Calculated values of minimum optical phonon frequency, maximum zone-centre phonon frequency without LO shift and elastic constant C11 are reported here for 18 crystals that contain gallium. They were obtained with the unnamed plane-wave code at the PBE level.

| crystal | structure | min. optical phonon at Γ (cm⁻¹) | max. phonon at Γ, no LO shift (cm⁻¹) | C11 (GPa) |
|---|---|---|---|---|
| GaIn4Sb5 | R3m | 25.21 | 193 | 67.54 |
| Lu2Ga8Cu | P4/mmm | 56.59 | 211 | 116.85 |
| Ga6BiSb5 | P-4m2 | 32.59 | 213 | 83.05 |
| Al3GaSe6 | R3 | 79.08 | 322 | 123.94 |
| Ga3As2P | I-4m2 | 72.90 | 336 | 132.08 |
| Ga4SbAsP2 | R3m | 42.25 | 343 | 113.02 |
| GaIn4P5 | R3m | 39.78 | 345 | 111.06 |
| SrAl2GaSi | P-3m1 | 58.37 | 346 | 93.12 |
| AlGa2As2N | P3m1 | 54.72 | 535 | 114.44 |
| Ga2CO | P3m1 | 113.42 | 637 | 222.93 |
| ScAlGaBiO6 | R3 | 125.74 | 659 | 287.93 |
| Lu2AlGaO6 | R3 | 120.08 | 660 | 314.78 |
| GaInCu2O4 | P-6m2 | 27.17 | 691 | 170.01 |
| AlGaIn2O6 | P-6m2 | 85.64 | 693 | 269.44 |
| ScGa5N6 | P3m1 | 60.32 | 700 | 293.80 |
| Sr2GaSbO6 | P4/mmm | 82.27 | 702 | 282.65 |
| AlGaIn5N7 | R3m | 42.80 | 733 | 224.06 |
| AlGaSeO6 | P-42_1m | 127.14 | 775 | 252.34 |

- The elastic constant C11 ranges from 67.54 GPa for GaIn4Sb5 to 314.78 GPa for Lu2AlGaO6.
- There is a broad tendency for the maximum zone-centre phonon frequency without LO shift to increase with the elastic constant C11: entries with a higher elastic constant C11 mostly show a higher maximum zone-centre phonon frequency without LO shift.
- Lu2AlGaO6 and AlGaIn5N7 depart from this trend: Lu2AlGaO6 has the higher elastic constant C11 (314.78 GPa against 224.06 GPa), yet its maximum zone-centre phonon frequency without LO shift is lower (660 cm⁻¹ against 733 cm⁻¹).
- Taking the 7 entries that contain oxygen separately, we obtain a mean elastic constant C11 of 257.15 GPa, against 133.91 GPa for the rest of the table.